**Crystals of space group P-4m2 that contain platinum and their density and density of states near the Fermi level**

The density and density of states near the Fermi level of 10 crystals of space group P-4m2 that contain platinum were calculated with PBEsol in Quantum ESPRESSO, and the results are collected in the following table.

| crystal | density (g/cm³) | DOS within 0.2 eV of the Fermi level (states/eV per atom) |
|---|---|---|
| Pt2IN | 12.05 | 0.443 |
| Ti2Al2Cu2PdPt | 8.55 | 0.466 |
| NiPd2PtSi2 | 10.03 | 0.501 |
| MnFeNi3Pt3 | 14.27 | 0.740 |
| Ni3Pt3P2 | 13.50 | 0.874 |
| MnCoNi3Pt3 | 14.44 | 1.019 |
| Ni3Pt3As2 | 14.10 | 1.026 |
| CoNi3PdPt3 | 15.02 | 1.167 |
| FeCoNi3Pt3 | 14.61 | 1.208 |
| MnCoPd3Pt3 | 14.94 | 1.219 |

- Density and density of states near the Fermi level are positively correlated in this set: crystals whose density is higher mostly have a higher density of states near the Fermi level.
- This does not apply to every pair. Pt2IN has a higher density than Ti2Al2Cu2PdPt (12.05 g/cm³ and 8.55 g/cm³) and nevertheless a lower density of states near the Fermi level (0.443 states/eV per atom and 0.466 states/eV per atom).
- For the crystals that contain cobalt, 4 in number, the density averages 14.75 g/cm³. The others average 12.08 g/cm³.
- The highest density in the table belongs to CoNi3PdPt3 (15.02 g/cm³), the lowest density to Ti2Al2Cu2PdPt (8.55 g/cm³).